Values of volume per atom and heat capacity at 300 K were calculated for 12 crystals of space group P4/mmm using PET-OMAD-S in UPET 0.3.1 and are tabulated here. Mean atomic masses are taken from the chemical formulas, not from the calculations.

```
crystal  volume per atom (Å³)  mean atomic mass (u)  isobaric heat capacity at 300 K (J/(K·mol of atoms))
ScZrN2                  11.42                 41.05                                                 19.08
Mg4GeSn                 23.46                 48.09                                                 24.01
Sc2AsP                  18.99                 48.95                                                 23.01
Sc2SbP                  21.43                 60.66                                                 23.53
ZnNiCu2                 11.40                 62.79                                                 24.02
ScHfN2                  11.18                 62.87                                                 19.06
Y2AsP                   22.93                 70.93                                                 23.62
VPd                     13.60                 78.68                                                 23.66
YScSb2                  26.66                 94.35                                                 24.48
La2AsP                  28.07                 95.93                                                 24.34
SrAg                    28.35                 97.75                                                 25.51
PdPt                    14.71                150.75                                                 24.56
```

Across the table, SrAg is at the top end of the heat capacity at 300 K range with 25.51 J/(K·mol of atoms), and ScHfN2 is at the bottom end with 19.06 J/(K·mol of atoms). As a rule, the heat capacity at 300 K rises as the mean atomic mass rises, although individual crystals deviate. ScHfN2 is an exception to this: its mean atomic mass is higher than that of Mg4GeSn (62.87 u against 48.09 u), yet its heat capacity at 300 K is lower (19.06 J/(K·mol of atoms) against 24.01 J/(K·mol of atoms)). A further case concerns Y2AsP and ZnNiCu2. Here Y2AsP has the higher mean atomic mass, 70.93 u against 62.79 u for ZnNiCu2, and its heat capacity at 300 K (23.62 J/(K·mol of atoms)) is still lower than that of ZnNiCu2 (24.02 J/(K·mol of atoms)). Splitting the table, the 5 crystals that contain scandium give a mean heat capacity at 300 K of 21.83 J/(K·mol of atoms) and the others a mean of 24.25 J/(K·mol of atoms). Moving down the group in Sc2AsP 23.01 J/(K·mol of atoms), Y2AsP 23.62 J/(K·mol of atoms), La2AsP 24.34 J/(K·mol of atoms), the heat capacity at 300 K grows steadily. For ZnNiCu2 and ScHfN2, the mean atomic mass hardly differs (62.79 u against 62.87 u), whereas the heat capacity at 300 K differs markedly (24.02 J/(K·mol of atoms) against 19.06 J/(K·mol of atoms)).